The table lists the mean nearest-neighbour distance and density of states near the Fermi level of 12 crystals of two elements, calculated with PBEsol in CP2K 2026.2. Unlike the other columns, the mean atomic mass is determined by the formula alone and was not calculated.

| crystal | mean nearest-neighbour distance (Å) | mean atomic mass (u) | DOS within 0.2 eV of the Fermi level (states/eV per atom) |
|---|---|---|---|
| AlCu2 (I4/mmm) | 2.5269 | 51 | 0.24 |
| Ta2Ag (Fmmm) | 2.7893 | 157 | 0.68 |
| LaGa2 (P6/mmm) | 2.7501 | 93 | 0.52 |
| Hf3N2 (R3m) | 2.2308 | 113 | 0.60 |
| Au2Sb (cubic Laves) | 2.9498 | 172 | 0.27 |
| V7Cu (I4/mmm) | 2.5180 | 53 | 1.18 |
| CoO (rock salt) | 2.0975 | 37 | 1.78 |
| InSi (I-4m2) | 2.7684 | 71 | 0.47 |
| TiH (P4_2/mmc) | 1.8528 | 24 | 0.56 |
| Hf2Nb3 (Fmmm) | 2.7878 | 127 | 1.48 |
| Rh2Sb (antifluorite) | 2.6121 | 109 | 0.43 |
| Mn3Al (I4/mmm) | 2.5435 | 48 | 0.87 |

Au2Sb and TiH mark the two ends of the mean nearest-neighbour distance range, at 2.9498 Å and 1.8528 Å respectively. Mean nearest-neighbour distance and mean atomic mass are positively correlated in this set: crystals whose mean nearest-neighbour distance is larger mostly have a higher mean atomic mass. One exception concerns InSi and Hf3N2. The mean nearest-neighbour distance is larger for InSi (2.7684 Å) than for Hf3N2 (2.2308 Å), whereas the mean atomic mass is lower for InSi (71 u) than for Hf3N2 (113 u). A similar mean nearest-neighbour distance does not imply a similar mean atomic mass: Ta2Ag and LaGa2 agree closely in mean nearest-neighbour distance (2.7893 Å and 2.7501 Å), yet their mean atomic masses are 157 u and 93 u.